## The density, formation energy and mean nearest-neighbour distance of crystals that contain oxygen

The table below gives the density, formation energy and mean nearest-neighbour distance of 7 crystals that contain oxygen, calculated with SevenNet-l3i5+D3(BJ) in SevenNet. Do not confuse the mean atomic mass with the calculated values. It is taken from the formula.

| crystal | structure | density (g/cm³) | formation energy (eV/atom) | mean nearest-neighbour distance (Å) | mean atomic mass (u) |
|---|---|---|---|---|---|
| Y2Hf2O7 | Fd-3m | 7.5 | -3.632 | 2.1214 | 59 |
| Na2La2Sn3O10 | I4/mmm | 5.8 | -2.214 | 2.0981 | 49 |
| LaAl2BiO6 | P4_2/mcm | 7.6 | -2.799 | 2.0221 | 50 |
| YAl3O6 | R3 | 4.6 | -3.164 | 1.9108 | 27 |
| Mg2TiGeO6 | R3 | 4.4 | -2.602 | 1.9074 | 27 |
| SnSiO4 | C2 | 3.4 | -2.036 | 1.7680 | 35 |
| Si2N2O | Cmc2_1 | 2.8 | -1.735 | 1.6719 | 20 |

If we sort the table by formation energy, Si2N2O comes out on top with -1.735 eV/atom and Y2Hf2O7 at the bottom with -3.632 eV/atom. A higher formation energy usually goes with a smaller mean nearest-neighbour distance in this table. This is a tendency, and it has exceptions. The tendency does not hold everywhere. Take Na2La2Sn3O10 and YAl3O6: Na2La2Sn3O10 has the higher formation energy, -2.214 eV/atom against -3.164 eV/atom, but its mean nearest-neighbour distance of 2.0981 Å is larger than the 1.9108 Å of YAl3O6.